A table of computed lattice parameter b, volume per atom and band gap for crystals of space group Pnma that contain hydrogen

The table lists 6 crystals of space group Pnma that contain hydrogen with their lattice parameter b, volume per atom and band gap. We calculated these values with r2SCAN, using VASP 6.6.1.

```
crystal	b (Å)	volume per atom (Å³)	band gap (eV)
BaH2	4.1464	18.43	3.3
PbHBrO	4.1048	19.22	3.6
SrH2	3.8436	14.85	3.6
CaH2	3.5586	11.84	3.5
MgH2	3.1078	8.07	2.5
MnHO2	2.8968	8.75	0.3
```

Among these crystals, the volume per atom is largest for PbHBrO (19.22 Å³). It is smallest for MgH2 (8.07 Å³). We observe a positive trend between the lattice parameter b and the volume per atom. Exceptions may occur. The trend does not hold for BaH2 and PbHBrO. BaH2 has a lattice parameter b of 4.1464 Å, which is larger than the 4.1048 Å of PbHBrO. Its volume per atom of 18.43 Å³ is still smaller than the 19.22 Å³ of PbHBrO.